This table covers 7 crystals of four elements. Its columns hold the volume per atom and density, which we obtain from MACE-MPA-0+D3(BJ) calculations in MACE 0.3.16. The formula gives the mean atomic mass directly, independent of the calculations.

```
crystal,mean atomic mass (u),volume per atom (Å³),density (g/cm³)
AlInBiAs (Pmm2),106,29.9,5.92
KNaLi2Te2 (Pmma),55,25.8,3.56
Al2Ga4Sb3P3 (P-4m2),66,24.0,4.56
Ga4InAs2P3 (R3m),64,22.3,4.73
HfPtSnS6 (Cm),76,20.7,6.11
Sr2HfSnO6 (I4/m),57,13.5,6.98
Ba2TaAlO6 (Fm-3m),58,12.8,7.51
```

Of all entries, Ba2TaAlO6 shows the highest density (7.51 g/cm³), while KNaLi2Te2 shows the lowest density (3.56 g/cm³). Crystals with a higher density mostly have a smaller volume per atom. The tendency fails for AlInBiAs against Al2Ga4Sb3P3: the density of AlInBiAs is higher (5.92 g/cm³ versus 4.56 g/cm³), and still its volume per atom is larger (29.9 Å³ versus 24.0 Å³). The mean atomic mass explains the result. For AlInBiAs it is 106 u, for Al2Ga4Sb3P3 only 66 u. Since density is this mass divided by the volume per atom, AlInBiAs ends up denser even though each of its atoms occupies more space.